Calculated substitution energy and maximum gap near the Fermi level for point defects in crystals that contain indium

Here are the substitution energy and maximum gap near the Fermi level I got for 7 point defects in crystals that contain indium. All values were calculated in Quantum ESPRESSO with PBEsol.

```
crystal     crystal structure                      defect  substitution energy (eV)  max. gap near the Fermi level (eV)
Ga4InN5                   I-4   P-doped, cell of 30 atoms                       1.5                                0.86
AlGa2In2P5                R3m  Pb-doped, cell of 30 atoms                       1.7                                0.67
Sc5InN6                  P2/m  Mg-doped, cell of 24 atoms                       3.4                                0.84
GaInN2                   P3m1  Si-doped, cell of 36 atoms                       3.8                                0.29
AlInCu2O4                R-3m  Hg-doped, cell of 32 atoms                       4.0                                0.43
ScGa2InO6                  R3  Cd-doped, cell of 40 atoms                       4.2                                2.23
ScIn3N4                  P3m1   C-doped, cell of 32 atoms                       4.5                                0.44
```

In terms of substitution energy, C-doped ScIn3N4 was at the top with 4.5 eV and P-doped Ga4InN5 at the bottom with 1.5 eV. In this table the substitution energy and the maximum gap near the Fermi level showed no clear relation. I split the table into the 3 crystals that contain scandium and the remainder. The mean substitution energy was 4.0 eV for the first group and 2.8 eV for the second. The energies refer to neutral defects, with the pure elements as the source and sink of atoms.